Crystals that contain titanium: mean nearest-neighbour distance and density

Logged here are 10 crystals that contain titanium with their mean nearest-neighbour distance and density, computed at the MACE-MPA-0 level using MACE. No calculation was needed for the mean atomic mass, which is fixed by the formula.

```
crystal        structure  mean atomic mass (u)  mean nearest-neighbour distance (Å)  density (g/cm³)
TiVO4             Pmc2_1                  27.1                                 1.82             2.65
Ba2CaTi3O9          Amm2                  40.2                                 2.05             5.16
ZrHf2Ti2N5          Imm2                  61.4                                 2.21             9.21
TiSi           rock salt                  38.0                                 2.53             3.92
Ti2Sb             I4/mmm                  72.5                                 2.77             6.46
BaEuHfTiO6         F-43m                  61.2                                 2.18             7.48
Sc3TiN4            Pm-3m                  29.8                                 2.22             4.53
Ti3C2               R-3m                  33.5                                 2.10             4.53
NaLaTi4Pb2O12      P-42m                  48.0                                 2.10             6.54
Ti2Si3Ge            Amm2                  42.1                                 2.66             4.79
```

Density runs from 2.65 g/cm³ for TiVO4 up to 9.21 g/cm³ for ZrHf2Ti2N5. Taken across the table, the crystals with the higher density mostly show the higher mean atomic mass too.

It does not hold for BaEuHfTiO6 against Ti2Sb: density 7.48 g/cm³ against 6.46 g/cm³, but mean atomic mass 61.2 u against 72.5 u, so the mean atomic mass of BaEuHfTiO6 is lower. Ti2Sb is less dense than BaEuHfTiO6 despite its heavier atoms, because they take up more room (18.644 Å³ per atom against 13.578 Å³). Nearly matching density values, 6.46 g/cm³ for Ti2Sb and 6.54 g/cm³ for NaLaTi4Pb2O12, sit alongside a clear difference in mean atomic mass, 72.5 u against 48.0 u.

These results do not establish that each crystal can be made. Some have only ever been proposed on paper.